Calculated values of the Young's modulus and Poisson's ratio are reported here for 8 crystals that contain gallium. All calculations used r2SCAN as implemented in the unnamed code.

```
crystal     structure  Young's modulus (GPa)  Poisson's ratio
ZnGa2SiAs4      I-42m                    119           0.2340
AlGa2As3        I-4m2                    116           0.2382
AlGa3P4         P-4m2                    139           0.2383
GaInAsP         P-4m2                    100           0.2627
Sc3Ga2N5         Immm                    303           0.2702
GdGa3O6            R3                    196           0.3236
Gd3GaO6            R3                    151           0.3264
Ga2Au       CdI2 type                     55           0.3685
```

Within this set, the Young's modulus shows no consistent dependence on the Poisson's ratio. In terms of Young's modulus, Sc3Ga2N5 (303 GPa) and Ga2Au (55 GPa) mark the two ends of the range.